The table below gives calculated values of the bulk modulus, mean nearest-neighbour distance and shear modulus for 10 crystals that contain niobium. All calculations used MACE-MPA-0 as implemented in MACE.

| crystal | structure | bulk modulus (GPa) | mean nearest-neighbour distance (Å) | shear modulus (GPa) |
|---|---|---|---|---|
| NbWSi4 | Cmmm | 248 | 2.64 | 164.0 |
| TiNbN2 | Fd-3m | 288 | 2.14 | 128.3 |
| ZrHf3Nb2N6 | P-3m1 | 276 | 2.24 | 116.7 |
| Nb8AsP7 | C2 | 201 | 2.52 | 106.4 |
| TaNb2P3 | Cmmm | 204 | 2.44 | 91.0 |
| NbMnNiIr | Pmm2 | 189 | 2.64 | 81.9 |
| NbV2CN2 | Pm | 270 | 1.97 | 77.6 |
| HfNb3O8 | Cmmm | 225 | 2.05 | 77.5 |
| NbAlNiRu | P4mm | 193 | 2.59 | 58.8 |
| LiNbO3 | R-3 | 75 | 1.97 | 30.9 |

Among the crystals listed, the highest bulk modulus is found for TiNbN2, at 288 GPa, while LiNbO3 has the lowest, at 75 GPa. Across the table, bulk modulus and shear modulus broadly rise together.

For NbV2CN2 and Nb8AsP7, the trend does not hold: the bulk modulus is 270 GPa for NbV2CN2 and 201 GPa for Nb8AsP7, whereas the shear modulus is 77.6 GPa and 106.4 GPa, respectively, so the shear modulus of NbV2CN2 is lower. Likewise, ZrHf3Nb2N6 shows a higher bulk modulus than NbWSi4 (276 GPa and 248 GPa, respectively) but a shear modulus that is lower (116.7 GPa against 164.0 GPa). Separating the 3 crystals that contain nitrogen from the rest gives mean bulk moduli of 278 GPa and 191 GPa, respectively.